Results on net spin moment per atom and Fermi velocity for crystals that contain oxygen

For 6 crystals that contain oxygen, the net spin moment per atom and Fermi velocity have been calculated with PBEsol, using VASP 6.6.1. The results are collected in the table below. The geometries were not relaxed in the present calculations. They had been relaxed earlier with PBE. The mean atomic mass is included for reference. It is obtained from the formula and does not depend on the calculations.

| crystal | net moment per atom (μB) | mean Fermi velocity (×10⁵ m/s) | mean atomic mass (u) |
|---|---|---|---|
| CoO (NiAs type) | 0.0 | 1.549 | 37.5 |
| FeO (NiAs type) | 0.0 | 1.804 | 35.9 |
| LiNiO2 (R-3m) | 0.2 | 1.603 | 24.4 |
| LiMnO2 (R3m) | 1.0 | 1.452 | 23.5 |
| TiCrO2 (P-3m1) | 1.0 | 1.844 | 33.0 |
| LiFeO2 (R3m) | 1.2 | 1.430 | 23.7 |

For the 3 entries that contain lithium, the mean net spin moment per atom amounts to 0.8 μB, as against 0.3 μB for the remainder. Crystals with a larger net spin moment per atom tend to have a lower mean atomic mass, although the relation is not strict. This does not hold for TiCrO2 and LiNiO2. The net spin moment per atom is 1.0 μB for TiCrO2 and 0.2 μB for LiNiO2, while the mean atomic mass is 33.0 u and 24.4 u, so the mean atomic mass of TiCrO2 is higher.